The table below lists the band gaps of 8 crystals of space group I-4m2, calculated with r2SCAN+rVV10 in VASP. Structural relaxation was carried out separately, with PBE, prior to these calculations. Note that the mean atomic mass column comes from the chemical formula, not from the calculations.

| crystal | mean atomic mass (u) | band gap (eV) |
|---|---|---|
| Sr2MnRePb4 | 155.6 | 0.00 |
| HfSi2SnO8 | 40.1 | 3.20 |
| GaIn4P5 | 68.4 | 0.94 |
| GeSb2S4 | 63.5 | 0.00 |
| ZrHfGe2O8 | 45.2 | 4.57 |
| InGeBiTe4 | 129.5 | 0.00 |
| ZrGeO4 | 38.0 | 3.32 |
| Cd2HgTe3 | 134.7 | 0.42 |

There is a general tendency for the mean atomic mass to be lower in crystals whose band gap is larger, with some departures. This does not hold for Cd2HgTe3 and GeSb2S4. Although the band gap of Cd2HgTe3 is larger (0.42 eV compared with 0.00 eV), its mean atomic mass is higher (134.7 u compared with 63.5 u). The 3 crystals that contain oxygen have a mean band gap of 3.70 eV, against 0.27 eV for the others.